Here we have 11 sheets that contain platinum. Their ionisation energy, minimum direct gap and electron affinity were computed with PBE, using CP2K 2026.2. The geometries come from an earlier relaxation with PBE+D3(BJ).

\begin{tabular}{lrrrr}
\hline
crystal & form & ionisation energy (eV) & minimum direct gap (eV) & electron affinity (eV) \\
\hline
PtO2 & turned 180°, O over O & 6.887 & 2.0 & 5.365 \\
Hf4PtSe2S8 & single layer & 5.965 & 0.9 & 5.052 \\
PtSnS4 & single layer & 6.246 & 1.8 & 4.933 \\
HfPt2S6 & 2 layers & 5.915 & 1.3 & 4.913 \\
HfPt2Se6 & 2 layers & 5.279 & 0.8 & 4.676 \\
PtSnSe4 & single layer & 5.538 & 1.3 & 4.652 \\
PtSn2Se4S2 & single layer & 5.686 & 1.3 & 4.618 \\
PtS2 & parallel, S over Pt & 5.796 & 1.5 & 4.599 \\
PtSeS & 3 layers & 4.849 & 0.6 & 4.588 \\
Pt2SnSe6 & 2 layers & 5.068 & 0.8 & 4.578 \\
PtSe2 & parallel, Se over Se & 5.200 & 1.0 & 4.347 \\
\hline
\end{tabular}

The minimum direct gap runs from 0.6 eV for PtSeS up to 2.0 eV for PtO2. If you compare crystals two at a time, the one with the larger minimum direct gap mostly also has the higher ionisation energy.

Look at PtSnSe4 and Hf4PtSe2S8 to see that the rule is not strict: PtSnSe4 has a larger minimum direct gap (1.3 eV against 0.9 eV), but a lower ionisation energy (5.538 eV against 5.965 eV). Taking the 7 crystals that contain selenium on their own gives a mean minimum direct gap of 1.0 eV, against 1.6 eV for the others.